On the mean nearest-neighbour distance, density and formation energy of crystals of space group I4/mmm

Calculations with SevenNet-l3i5 in SevenNet yield the mean nearest-neighbour distance, density and formation energy for 14 crystals of space group I4/mmm. These values make up the table.

```
crystal      mean nearest-neighbour distance (Å)  density (g/cm³)  formation energy (eV/atom)
Al5Sn2                                     2.915              4.4                        0.09
RhIr3                                      2.733             19.5                       -0.03
ZrW2Si2                                    2.570              9.9                       -0.42
SrLi2Ta2Te7                                2.842              6.8                       -0.51
YFe2Si2                                    2.430              5.7                       -0.72
CeAl2Ir2                                   2.627             10.4                       -0.81
Ba2RuO4                                    2.241              6.6                       -2.00
Mg4CuO5                                    2.108              4.2                       -2.24
CaTa2Bi2O9                                 2.116              8.3                       -2.35
Nd2SbO2                                    2.590              6.6                       -2.60
Ba2SiO4                                    2.081              6.0                       -2.62
Sr2SiO4                                    2.041              5.1                       -2.78
Ca2SiO4                                    1.962              3.7                       -2.88
Zr2TiO6                                    2.177              5.6                       -3.08
```

The formation energy and the mean nearest-neighbour distance mostly rise together in this table. Compare Ba2RuO4 with Nd2SbO2. The formation energy is -2.00 eV/atom for Ba2RuO4 and -2.60 eV/atom for Nd2SbO2. The mean nearest-neighbour distance, however, is 2.241 Å for Ba2RuO4 and 2.590 Å for Nd2SbO2, so it is smaller for Ba2RuO4.

The comparison of Ba2SiO4 and Zr2TiO6 likewise runs against the tendency. Ba2SiO4 has a formation energy of -2.62 eV/atom, which is higher than the -3.08 eV/atom of Zr2TiO6. Its mean nearest-neighbour distance of 2.081 Å is nevertheless smaller than the 2.177 Å of Zr2TiO6. Of all crystals in the table, Al5Sn2 has the largest mean nearest-neighbour distance, at 2.915 Å. The smallest mean nearest-neighbour distance belongs to Ca2SiO4, at 1.962 Å.